Crystals of space group P3m1 and their calculated density and bulk modulus

For 13 crystals of space group P3m1, the density and bulk modulus were calculated with PET-OMat-S+D3(BJ) using UPET 0.3.1, and the results are collected in the table below.

| crystal | density (g/cm³) | bulk modulus (GPa) |
|---|---|---|
| Al3GaIn4Se6S2 | 4.62 | 33 |
| AlGaIn2Te4 | 5.36 | 27 |
| Zn2HgTe3 | 6.50 | 44 |
| InAlSb2 | 5.00 | 46 |
| Ga8TeSe7 | 5.10 | 31 |
| Mo4Te2Se3S3 | 6.78 | 55 |
| ZrSeS | 4.83 | 40 |
| AlBN2 | 3.33 | 251 |
| Al3Ga5Te8 | 5.01 | 20 |
| BiSbS2 | 6.30 | 39 |
| AlGaIn2Se3S | 4.78 | 32 |
| Be2BiI | 5.83 | 25 |
| Ga4Te2SeS | 5.06 | 28 |

The bulk modulus ranges from 20 GPa for Al3Ga5Te8 to 251 GPa for AlBN2. For the crystals considered here, the bulk modulus and the density vary largely independently of each other.